Change in volume per atom, substitution energy and distance to the site's neighbours for point defects in crystals that contain sulfur

Here we look at 12 point defects in crystals that contain sulfur. Their change in volume per atom, substitution energy and distance to the site's neighbours were calculated with MACE-MPA-0, using MACE, and are collected in the table.

```json
[
  {"crystal": "AlAgHg2S4", "crystal structure": "I-42m", "defect": "Zn-doped, cell of 40 atoms", "change in volume (%)": -0.718, "substitution energy (eV)": -0.5, "mean distance to neighbours (Å)": 2.42},
  {"crystal": "CoS2", "crystal structure": "Pa-3", "defect": "P-doped, cell of 24 atoms", "change in volume (%)": 0.180, "substitution energy (eV)": -0.5, "mean distance to neighbours (Å)": 2.24},
  {"crystal": "MgMnS3", "crystal structure": "R-3", "defect": "Cr-doped, cell of 30 atoms", "change in volume (%)": 0.631, "substitution energy (eV)": -0.1, "mean distance to neighbours (Å)": 2.38},
  {"crystal": "SrS", "crystal structure": "rock salt", "defect": "Se-doped, cell of 54 atoms", "change in volume (%)": 0.461, "substitution energy (eV)": 0.2, "mean distance to neighbours (Å)": 3.09},
  {"crystal": "ZnS", "crystal structure": "R3m", "defect": "Br-doped, −1% biaxial strain in the (111) plane, cell of 32 atoms", "change in volume (%)": 0.835, "substitution energy (eV)": 0.5, "mean distance to neighbours (Å)": 2.62},
  {"crystal": "SiGeS4", "crystal structure": "I-4", "defect": "B-doped, cell of 30 atoms", "change in volume (%)": -2.882, "substitution energy (eV)": 0.6, "mean distance to neighbours (Å)": 1.94},
  {"crystal": "HfSn3S8", "crystal structure": "R-3m", "defect": "Sb-doped, cell of 24 atoms", "change in volume (%)": 0.626, "substitution energy (eV)": 0.7, "mean distance to neighbours (Å)": 2.61},
  {"crystal": "Ni3Pb2S2", "crystal structure": "R-3m", "defect": "Zn-doped, cell of 28 atoms", "change in volume (%)": 1.627, "substitution energy (eV)": 1.1, "mean distance to neighbours (Å)": 2.36},
  {"crystal": "NiS2", "crystal structure": "Pa-3", "defect": "Sn-doped, cell of 24 atoms", "change in volume (%)": 6.388, "substitution energy (eV)": 1.3, "mean distance to neighbours (Å)": 2.66},
  {"crystal": "Hf2S", "crystal structure": "P6_3/mmc", "defect": "Te-doped, cell of 24 atoms", "change in volume (%)": 2.206, "substitution energy (eV)": 2.3, "mean distance to neighbours (Å)": 2.79},
  {"crystal": "Zr2HfSnS2O6", "crystal structure": "Fmm2", "defect": "Nb-doped, cell of 24 atoms", "change in volume (%)": -1.191, "substitution energy (eV)": 2.4, "mean distance to neighbours (Å)": 1.97},
  {"crystal": "MgCd3S4", "crystal structure": "R3m", "defect": "Au-doped, cell of 32 atoms", "change in volume (%)": 0.316, "substitution energy (eV)": 3.4, "mean distance to neighbours (Å)": 2.55}
]
```

If we separate the 3 crystals that contain hafnium from the rest, the mean substitution energy is 1.8 eV for the first group and 0.7 eV for the second. Knowing the change in volume per atom of a crystal here tells us little about its substitution energy.

These are neutral defects. Their energies are for exchange of atoms with the pure elements.